# Data on crystals that contain nitrogen: longitudinal speed of sound and Young's modulus

Calculations with SevenNet-l3i5 in SevenNet gave the longitudinal speed of sound and Young's modulus listed here for 11 crystals that contain nitrogen.

```
crystal,structure,longitudinal speed of sound (km/s),Young's modulus (GPa)
HfTiVN3,P-3m1,6.7,266.6
Si4GeSnN8,P1,8.9,266.4
Cr2WMoN4,P3m1,6.8,259.0
Zr2MoN3,Immm,7.1,245.8
Y6AlN7,C2/m,7.1,235.8
Hf5SN5O,Cm,4.8,167.5
Mg4Hf2SiGeN8,P1,6.4,158.0
TiIn2Co5N2,I4/mmm,5.9,151.8
YGaIn2N4,I-4,5.7,119.5
AsNO,I2_12_12_1,4.5,63.0
YTi3N,Pm-3m,5.0,59.2
```

The Young's modulus is highest for HfTiVN3 (266.6 GPa) and lowest for YTi3N (59.2 GPa). A higher Young's modulus is, as a rule, accompanied by a higher longitudinal speed of sound. The tendency does not hold for HfTiVN3 and Zr2MoN3. Although the Young's modulus of HfTiVN3, 266.6 GPa, is higher than that of Zr2MoN3, 245.8 GPa, its longitudinal speed of sound of 6.7 km/s is lower than the 7.1 km/s of Zr2MoN3.